**Crystals that contain lanthanum: mean nearest-neighbour distance, elastic constant C11 and bulk modulus**

We tabulate the mean nearest-neighbour distance, elastic constant C11 and bulk modulus for 14 crystals that contain lanthanum. Every entry was calculated. The method is PET-MAD-S 1.6, and the program is UPET.

\begin{tabular}{lrrrr}
\hline
crystal & structure & mean nearest-neighbour distance (Å) & C11 (GPa) & bulk modulus (GPa) \\
\hline
KLaCd4 & F-43m & 3.211 & 70.5 & 40.11 \\
LaAlHg2 & Heusler & 3.149 & 84.5 & 70.47 \\
LaSc2S4Cl & P4/mmm & 2.558 & 89.4 & 56.46 \\
LaMg2Te3F & P-6m2 & 2.829 & 108.7 & 56.26 \\
LaH2F & P4/mmm & 2.338 & 110.2 & 43.46 \\
LaAl3Pd & I4mm & 2.634 & 125.5 & 76.70 \\
LaPt2Sn & P4/mmm & 3.040 & 126.6 & 102.13 \\
La3AlP & Pm-3m & 3.002 & 130.1 & 46.78 \\
LaGa3Au & I-4m2 & 2.695 & 130.6 & 80.95 \\
La4SbP3 & Pm-3m & 3.084 & 150.0 & 58.78 \\
Li2LaYCu4P4 & P-3m1 & 2.489 & 193.7 & 89.63 \\
LaAlInN3 & P3m1 & 2.282 & 238.1 & 162.21 \\
La3AgIr8 & R3m & 2.791 & 239.6 & 168.96 \\
LaAl3C3 & P6\_3/mmc & 2.135 & 286.1 & 139.31 \\
\hline
\end{tabular}

The bulk modulus mostly grows with the elastic constant C11. A few crystals may break this pattern. Compare La3AlP with LaAlHg2. The elastic constant C11 is higher for La3AlP, at 130.1 GPa against 84.5 GPa. The bulk modulus of La3AlP, 46.78 GPa, is nevertheless lower than that of LaAlHg2, 70.47 GPa. La3AgIr8 has the highest bulk modulus in the table, at 168.96 GPa. KLaCd4 has the lowest, at 40.11 GPa.